Defect formation energy and gap between filled and empty levels of point defects in crystals that contain oxygen

The following table gives calculated values of defect formation energy and gap between filled and empty levels for 11 point defects in crystals that contain oxygen. All calculations used PBE and were run in Quantum ESPRESSO.

| crystal | crystal structure | defect | defect formation energy (eV) | gap between filled and empty levels (eV) |
|---|---|---|---|---|
| Lu2Si2O7 | C2/m | Si vacancy, cell of 32 atoms | 15.5 | 0.4 |
| Al2GaInO6 | R3 | In-on-Al antisite (site 1 of 2), cell of 40 atoms | 4.2 | 2.9 |
| BaTiO3 | P4mm | Ti interstitial, −1% biaxial strain in the (001) plane, cell of 41 atoms | 3.8 | 0.0 |
| Al3GaO6 | R3 | Ga-on-Al antisite (site 2 of 3), cell of 40 atoms | 3.1 | 4.4 |
| SiGeO4 | Cmmm | H interstitial, cell of 25 atoms | 2.8 | 0.0 |
| ZrHf2TiO8 | Pm | Hf interstitial, cell of 25 atoms | 2.7 | 0.0 |
| AlInO3 | R3c | H interstitial, cell of 41 atoms | 1.9 | 0.0 |
| LiNbMnO4 | P4_322 | Mn vacancy, cell of 27 atoms | 1.5 | 0.2 |
| GeSn3O8 | P2/m | Li interstitial, cell of 25 atoms | -1.3 | 0.0 |
| AlGa2InO6 | R3 | Al-on-In antisite, cell of 40 atoms | -3.3 | 2.5 |
| ScGa3O6 | R3 | Sc-on-Ga antisite (site 3 of 3), cell of 40 atoms | -4.2 | 3.3 |

The gap between filled and empty levels and the defect formation energy show no clear relation in this table. Of the crystals in the table, 4 contain gallium. Their mean gap between filled and empty levels is 3.3 eV, against 0.1 eV for the others.

The defect energies are for neutral defects, with atoms exchanged with the pure elements.